**Values of work function and density of states near the Fermi level for a set of sheets that contain tellurium**

We look at 9 sheets that contain tellurium in this table. The columns hold the work function and density of states near the Fermi level. Every value was calculated with GPAW using r2SCAN. A note on structures. These were relaxed with PBE+D3(BJ) before the calculations here.

```
crystal                                 form  work function (eV)  DOS within 0.2 eV of the Fermi level (states/eV per atom)
NbTeSe                              2 layers                5.09                                                      0.937
FeTe                                4 layers                4.74                                                      0.492
PtTe                                3 layers                4.71                                                      0.453
ZrTe2       turned 180°, Te over a deeper Te                4.94                                                      0.281
B2TeS2                 turned 180°, S over S                3.73                                                      0.258
HfTe2                               4 layers                4.85                                                      0.215
WTe2                                2 layers                4.49                                                      0.154
HfTeSe                              2 layers                4.82                                                      0.147
ZrHfTe2Se2                          2 layers                5.03                                                      0.147
```

Now compare work function and density of states near the Fermi level. In this table there is no clear relation between them. The mean density of states near the Fermi level is 0.170 states/eV per atom for the 3 crystals that contain hafnium. It is 0.429 states/eV per atom for the others in the table.